This table holds ionisation energy and work function of 8 single layers that contain selenium, all worked out by calculation in GPAW 26.7.0 with PBE+D3(BJ).

```
crystal,ionisation energy (eV),work function (eV)
TiSe2,6.06,5.28
HfTiSe2S2,5.46,5.38
ZrSnSe3S,5.97,5.85
Hf2TiSe6,5.25,5.24
MoTeSe,4.98,4.64
WSe2,5.07,4.91
HfSnSe4,5.76,5.77
TiSnSe4,5.49,5.73
```

A higher ionisation energy tends to go with a larger work function, though not in every case. TiSe2 goes against this. Its ionisation energy is higher than that of HfSnSe4 (6.06 eV against 5.76 eV), yet its work function is smaller (5.28 eV against 5.77 eV). Taking the 3 crystals that contain tin, the work function averages 5.78 eV, against 5.09 eV for the remainder.